This table gives maximum zone-centre phonon frequency without LO shift and volume per atom for 11 crystals of space group R3m, all values calculated with PBEsol in the unnamed plane-wave code.

| crystal | max. phonon at Γ, no LO shift (cm⁻¹) | volume per atom (Å³) |
|---|---|---|
| Ge11Sn3 | 273.0 | 25.33 |
| Zn2TeS | 297.9 | 23.43 |
| Zn2Cd2SeS3 | 325.7 | 22.69 |
| Al4CdAs4Te | 363.2 | 24.70 |
| Ga4SbP3 | 364.2 | 22.07 |
| CdO | 442.8 | 16.11 |
| Si3Ge | 490.8 | 20.63 |
| GaInCdO4 | 603.0 | 12.72 |
| Zn3Be2SeS4 | 617.5 | 17.76 |
| InBAsP | 712.2 | 19.17 |
| GeC | 771.3 | 11.88 |

GeC has the smallest volume per atom (11.88 Å³), and Ge11Sn3 the largest (25.33 Å³). The maximum zone-centre phonon frequency without LO shift broadly runs against the volume per atom: crystals whose volume per atom is larger mostly have a lower maximum zone-centre phonon frequency without LO shift. InBAsP departs from this: its volume per atom is larger than that of CdO (19.17 Å³ against 16.11 Å³), yet its maximum zone-centre phonon frequency without LO shift is higher (712.2 cm⁻¹ against 442.8 cm⁻¹). Some of these crystals exist only on paper, and calculations of this kind cannot show whether all of them can be made.